Calculations with SevenNet-l3i5 in SevenNet gave volume per atom and elastic constant C11 for 13 crystals that contain tungsten. The results are listed below.

| crystal | volume per atom (Å³) | C11 (GPa) |
|---|---|---|
| Rb2WCl6 (Fm-3m) | 30.178 | 13.60 |
| Al6CuW (P4/mmm) | 14.740 | 167.95 |
| TiAl6W (P4/mmm) | 15.341 | 169.08 |
| TaAl5CuW (P4/mmm) | 15.046 | 169.22 |
| CoNi3W8 (Pm-3m) | 15.997 | 172.24 |
| WAs2 (I4/mcm) | 16.960 | 239.50 |
| Al2WMoN4 (P3m1) | 11.502 | 266.72 |
| WMoN2 (P4/mmm) | 10.435 | 289.87 |
| Ti3Co8W (R3m) | 12.177 | 300.18 |
| WSiGe (I4mm) | 14.497 | 300.85 |
| TiW2B6 (R-3m) | 8.833 | 425.10 |
| HfW2C3 (P-3m1) | 11.101 | 464.58 |
| ZrWN2 (P-3m1) | 11.438 | 470.70 |

Sorted by elastic constant C11, the crystals show a mostly falling volume per atom. A crystal with a higher elastic constant C11 usually has a smaller volume per atom. WAs2 and Al6CuW break the trend. The elastic constant C11 is higher for WAs2 (239.50 GPa) than for Al6CuW (167.95 GPa). The volume per atom is larger for WAs2 (16.960 Å³) than for Al6CuW (14.740 Å³).